### Change in volume per atom and distance to the site's neighbours across point defects in crystals that contain lanthanum

The table lists the change in volume per atom and distance to the site's neighbours of 8 point defects in crystals that contain lanthanum, all calculated with SCAN in VASP.

```
crystal   crystal structure                      defect  change in volume (%)  mean distance to neighbours (Å)
KLaTi2O6             P4/mmm                     8.33% N                  1.26                            1.971
LaFe4P12               Im-3                      25% Ru                  2.71                            2.342
LaRu2P2              I4/mmm  Cu-doped, cell of 25 atoms                  0.19                            2.381
LaCo2P2              I4/mmm                      25% Cl                  2.45                            2.486
LaAsTe                 Pnma                      25% Se                  1.63                            2.539
LaRh2B2C             I4/mmm  Lu-doped, cell of 30 atoms                 −1.63                            2.594
LaPt5                P6/mmm                      10% Cu                 −1.56                            2.601
LaYAl4                F-43m  Zr-doped, cell of 24 atoms                 −3.06                            3.261
```

The distance to the site's neighbours ranges from 1.971 Å for KLaTi2O6 with 8.33% N to 3.261 Å for Zr-doped LaYAl4. A larger distance to the site's neighbours usually goes with a smaller change in volume per atom, although the trend is not strict. Compare LaCo2P2 with 25% Cl with KLaTi2O6 with 8.33% N: the distance to the site's neighbours of LaCo2P2 with 25% Cl, 2.486 Å, exceeds that of KLaTi2O6 with 8.33% N, 1.971 Å, yet the change in volume per atom of LaCo2P2 with 25% Cl, 2.45 %, is larger than the 1.26 % of KLaTi2O6 with 8.33% N.